### Calculated elastic constant C44 and effective electron mass for crystals that contain iodine

For 9 crystals that contain iodine I have put together the elastic constant C44 and effective electron mass below. None of these numbers are measured. They come from PBEsol calculations run in the unnamed code.

```
crystal           structure  C44 (GPa)  electron mass (mₑ)
ScI3O9                 P6_3         21               1.114
LaSc2S4I             P4/mmm          6               0.763
RbLuAsI                 R3m         15               0.704
Rb2IBrO6                R3m         15               0.610
Na6CdI8               Fm-3m          6               0.411
Cs5RbI6               P-3m1          8               0.335
CsSrI3     cubic perovskite          3               0.326
LiCuIBr                P3m1          6               0.215
Cs2GePbI6             Fm-3m          5               0.116
```

There is a tendency for a higher elastic constant C44 to go with a larger effective electron mass. It is a tendency, not a strict rule. The tendency does not hold for Rb2IBrO6 and LaSc2S4I. Although Rb2IBrO6 has a higher elastic constant C44 (15 GPa against 6 GPa), its effective electron mass (0.610 mₑ) is smaller than that of LaSc2S4I (0.763 mₑ). Of the crystals in the table, ScI3O9 has the highest elastic constant C44 (21 GPa) and CsSrI3 the lowest elastic constant C44 (3 GPa). Averaged over the 3 crystals that contain caesium, the elastic constant C44 is 5 GPa. For the remaining crystals the mean is 12 GPa.